Calculated maximum atomic spin moment, density of states near the Fermi level and outward shift of the neighbours for point defects in crystals that contain iron

Listed below are the maximum atomic spin moment, density of states near the Fermi level and outward shift of the neighbours of 11 point defects in crystals that contain iron, as calculated with PBE in the unnamed plane-wave code.

```json
[
  {"crystal": "Ba4FeNiO8", "crystal structure": "Pc", "defect": "O vacancy (site 4 of 8), cell of 27 atoms", "max. spin moment of an atom (μB)": 2.52, "DOS within 0.4 eV of the Fermi level (states/eV per atom)": 0.24, "mean outward shift of neighbours (Å)": 0.362},
  {"crystal": "FeTe2", "crystal structure": "Pnnm", "defect": "Fe vacancy, cell of 23 atoms", "max. spin moment of an atom (μB)": 0.13, "DOS within 0.4 eV of the Fermi level (states/eV per atom)": 0.49, "mean outward shift of neighbours (Å)": 0.037},
  {"crystal": "Ba2NbFeO6", "crystal structure": "Amm2", "defect": "Ba vacancy, cell of 29 atoms", "max. spin moment of an atom (μB)": 3.48, "DOS within 0.4 eV of the Fermi level (states/eV per atom)": 0.13, "mean outward shift of neighbours (Å)": 0.031},
  {"crystal": "MnFePd6", "crystal structure": "Fm-3m", "defect": "Pd-on-Mn antisite, cell of 32 atoms", "max. spin moment of an atom (μB)": 3.92, "DOS within 0.4 eV of the Fermi level (states/eV per atom)": 0.95, "mean outward shift of neighbours (Å)": 0.019},
  {"crystal": "Fe2CoNiB4", "crystal structure": "Pm", "defect": "Co vacancy, cell of 31 atoms", "max. spin moment of an atom (μB)": 0.87, "DOS within 0.4 eV of the Fermi level (states/eV per atom)": 0.57, "mean outward shift of neighbours (Å)": 0.013},
  {"crystal": "V2MnFe", "crystal structure": "P4/mmm", "defect": "V vacancy, cell of 31 atoms", "max. spin moment of an atom (μB)": 0.24, "DOS within 0.4 eV of the Fermi level (states/eV per atom)": 0.78, "mean outward shift of neighbours (Å)": 0.007},
  {"crystal": "FeCoNi", "crystal structure": "P3m1", "defect": "Ni-on-Fe antisite, cell of 27 atoms", "max. spin moment of an atom (μB)": 2.56, "DOS within 0.4 eV of the Fermi level (states/eV per atom)": 1.18, "mean outward shift of neighbours (Å)": -0.009},
  {"crystal": "Fe", "crystal structure": "I4/mmm", "defect": "Fe vacancy, cell of 31 atoms", "max. spin moment of an atom (μB)": 2.03, "DOS within 0.4 eV of the Fermi level (states/eV per atom)": 1.26, "mean outward shift of neighbours (Å)": -0.017},
  {"crystal": "HfFe2", "crystal structure": "cubic Laves", "defect": "Fe-on-Hf antisite, cell of 24 atoms", "max. spin moment of an atom (μB)": 2.85, "DOS within 0.4 eV of the Fermi level (states/eV per atom)": 0.83, "mean outward shift of neighbours (Å)": -0.031},
  {"crystal": "FePd", "crystal structure": "R-3m", "defect": "Fe-on-Pd antisite, cell of 32 atoms", "max. spin moment of an atom (μB)": 2.98, "DOS within 0.4 eV of the Fermi level (states/eV per atom)": 0.97, "mean outward shift of neighbours (Å)": -0.035},
  {"crystal": "FeSb3", "crystal structure": "Im-3", "defect": "Fe-on-Sb antisite, cell of 32 atoms", "max. spin moment of an atom (μB)": 2.56, "DOS within 0.4 eV of the Fermi level (states/eV per atom)": 0.79, "mean outward shift of neighbours (Å)": -0.161}
]
```

The outward shift of the neighbours is largest for the O vacancy in Ba4FeNiO8 (0.362 Å) and smallest for the Fe-on-Sb antisite in FeSb3 (-0.161 Å). On the whole, a higher density of states near the Fermi level tends to come with a smaller outward shift of the neighbours. This does not hold for the Ni-on-Fe antisite in FeCoNi and the Fe-on-Sb antisite in FeSb3. The density of states near the Fermi level of the Ni-on-Fe antisite in FeCoNi is higher (1.18 states/eV per atom against 0.79 states/eV per atom), but its outward shift of the neighbours of -0.009 Å is larger than the -0.161 Å of the Fe-on-Sb antisite in FeSb3. Splitting the table helps here: the 3 crystals that contain nickel have an average outward shift of the neighbours of 0.122 Å, the other crystals one of -0.019 Å.